Listed below are 7 crystals of space group C2 together with their maximum zone-centre phonon frequency without LO shift and transverse speed of sound, as calculated with MACE-MPA-0+D3(BJ) using MACE 0.3.16.

```
crystal    max. phonon at Γ, no LO shift (cm⁻¹)  transverse speed of sound (km/s)
Hg3SeS2                                     319                              1.28
AlGaP2Se8                                   396                              1.76
SiGeSn2O8                                   937                              1.87
SiSn2PbO8                                   858                              2.17
Ti2CO6                                      947                              2.32
LaLuTa2O8                                   794                              2.77
LaScSi2O7                                   949                              3.76
```

The transverse speed of sound and the maximum zone-centre phonon frequency without LO shift tend to rise together: where the transverse speed of sound is higher, the maximum zone-centre phonon frequency without LO shift is mostly higher too. The trend does not hold for LaLuTa2O8 and SiGeSn2O8. Although the transverse speed of sound of LaLuTa2O8 is higher, at 2.77 km/s compared with 1.87 km/s, its maximum zone-centre phonon frequency without LO shift is lower: 794 cm⁻¹ against 937 cm⁻¹. Of the crystals in the table, 3 contain silicon. Their mean maximum zone-centre phonon frequency without LO shift is 915 cm⁻¹, against 614 cm⁻¹ for the others. Among these crystals, LaScSi2O7 has the highest maximum zone-centre phonon frequency without LO shift, at 949 cm⁻¹, and Hg3SeS2 the lowest, at 319 cm⁻¹.